Results for crystals that contain lithium: effective hole mass, mean nearest-neighbour distance, effective electron mass and band gap

With PBEsol in VASP, the effective hole mass, mean nearest-neighbour distance, effective electron mass and band gap were calculated for 10 crystals that contain lithium, and the table collects the results.

```
crystal       structure  hole mass (mₑ)  mean nearest-neighbour distance (Å)  electron mass (mₑ)  band gap (eV)
NaLi3H8N4            C2           2.850                                 1.31                0.52            2.6
Li4SiO4            Cmcm           2.671                                 1.78                0.61            5.3
Cs2LiVS4           Fddd           2.058                                 2.52                1.50            1.6
Li6AsPO8            P23           1.909                                 1.78                0.62            4.4
SrLi2TaNbO7      P4/nmm           1.562                                 2.03                0.42            1.6
Li4HCl3           Pm-3m           1.471                                 2.46                0.51            4.7
LiGaSnS4            I-4           0.823                                 2.32                0.35            2.3
Li2HgSiTeSe3         Cc           0.586                                 2.41                0.11            0.9
LiAg3S2            Ibam           0.475                                 2.35                0.30            1.4
Li4Mg4Bi3As       P-43m           0.124                                 2.79                0.06            0.5
```

Of the crystals listed, Li4SiO4 has the largest band gap, at 5.3 eV, and Li4Mg4Bi3As the smallest band gap, at 0.5 eV. As a tendency, crystals whose band gap is larger also have a larger effective hole mass. An exception is Li4HCl3: its band gap is larger than that of Cs2LiVS4 (4.7 eV against 1.6 eV), yet its effective hole mass is smaller (1.471 mₑ against 2.058 mₑ). Among the crystals, 3 contain oxygen. Their mean band gap is 3.8 eV, that of the others 2.0 eV.